**Computed formation energy and minimum direct gap of crystals that contain selenium**

We calculate the formation energy and minimum direct gap of 14 crystals that contain selenium with PBEsol in Quantum ESPRESSO and collect the values in the table below. We obtain the mean atomic mass from the formula, not from the calculations. These results say nothing about whether every crystal here can actually be made. Some are known only from calculations.

| crystal | formation energy (eV/atom) | mean atomic mass (u) | minimum direct gap (eV) |
|---|---|---|---|
| K4SeS (R-3m) | -1.083 | 44.6 | 2.25 |
| Mg4Se3S (Pm) | -1.265 | 45.8 | 2.66 |
| Zn4Se3S (P-4m2) | -0.697 | 66.3 | 1.39 |
| Zn4TeSeS2 (Pmm2) | -0.637 | 66.5 | 1.10 |
| Zn6TeSe3S2 (C2) | -0.653 | 68.4 | 1.27 |
| MgZn5Se6 (P3m1) | -0.745 | 68.8 | 1.32 |
| MgZnCd2Se4 (Amm2) | -0.734 | 78.8 | 0.95 |
| Cd2SeS (Pmc2_1) | -0.589 | 84.0 | 0.73 |
| Ge2TeSe (R3m) | -0.162 | 88.0 | 0.39 |
| ScTlSeS (R3m) | -1.326 | 90.1 | 1.21 |
| Ge4SnTe2Se3 (R3m) | -0.211 | 90.1 | 0.29 |
| MgZn3Hg2Se6 (Cm) | -0.573 | 91.3 | 0.28 |
| Cd2HgSeS2 (Imm2) | -0.462 | 94.8 | 0.17 |
| MgPb2Se3 (P-3m1) | -0.745 | 112.6 | 0.43 |

In most pairs of crystals, the one with the larger minimum direct gap has the lower formation energy. Zn6TeSe3S2 breaks the pattern relative to MgPb2Se3. Its minimum direct gap is larger (1.27 eV against 0.43 eV), and still its formation energy is higher (-0.653 eV/atom against -0.745 eV/atom). A further counterexample comes from Zn4Se3S and ScTlSeS. The minimum direct gap of Zn4Se3S (1.39 eV) exceeds that of ScTlSeS (1.21 eV), yet Zn4Se3S has a formation energy of -0.697 eV/atom, which is higher than the -1.326 eV/atom of ScTlSeS. The formation energy ranges from -1.326 eV/atom for ScTlSeS to -0.162 eV/atom for Ge2TeSe. Averaged over the 4 crystals that contain tellurium, the formation energy is -0.416 eV/atom. The remaining crystals average -0.822 eV/atom.